Computed defect formation energy and maximum gap near the Fermi level of selected point defects in crystals that contain oxygen

We calculated the defect formation energy and maximum gap near the Fermi level of 12 point defects in crystals that contain oxygen with PBEsol, using GPAW 26.7.0. The table shows the results.

```
crystal     crystal structure                                                                      defect  defect formation energy (eV)  max. gap near the Fermi level (eV)
TaNbAg2O6                 R-3                                         Nb-on-Ta antisite, cell of 40 atoms                         0.527                                 1.2
LaTaSi2O8               I-4m2                                   O vacancy (site 1 of 2), cell of 35 atoms                         5.380                                 1.5
Mg3Zn2O5                 C2/m                         O vacancy (next to 5 Mg and 1 Zn), cell of 29 atoms                         5.964                                 2.2
ZrO2                     C2/m                                   O vacancy (site 2 of 4), cell of 35 atoms                         6.488                                 3.2
ZrHfSiGeO8                I-4                                                Hf vacancy, cell of 47 atoms                        17.610                                 4.0
GeSnO4                 Pmn2_1                                         Sn-on-Ge antisite, cell of 24 atoms                         0.017                                 1.3
NaHO                   P2_1/m                                                 H vacancy, cell of 23 atoms                         2.954                                 2.7
AlInO3                    R3c                                                Al vacancy, cell of 39 atoms                        12.383                                 2.4
RbKSn2O3                 R-3m  K-on-Rb antisite, +1% biaxial strain in the (0001) plane, cell of 28 atoms                        −0.035                                 1.0
MgZnAl4O8               F-43m                                                Al vacancy, cell of 27 atoms                        12.001                                 3.8
Si3GeO8                  C2/m                           Ge-on-Si antisite (site 2 of 2), cell of 36 atoms                         3.204                                 3.8
MgZnGe2O6                  R3                           Zn-on-Ge antisite (site 1 of 2), cell of 40 atoms                         4.494                                 2.6
```

As a tendency, the defect formation energy increases with the maximum gap near the Fermi level, so crystals with a larger maximum gap near the Fermi level mostly show a higher defect formation energy. The Ge-on-Si antisite in Si3GeO8 and the Al vacancy in AlInO3 break the pattern. The maximum gap near the Fermi level is 3.8 eV for the Ge-on-Si antisite in Si3GeO8 and 2.4 eV for the Al vacancy in AlInO3, yet the defect formation energy of the Ge-on-Si antisite in Si3GeO8, 3.204 eV, is lower than the 12.383 eV of the Al vacancy in AlInO3. The defects are neutral, and their energies are given for atoms exchanged with the pure elements.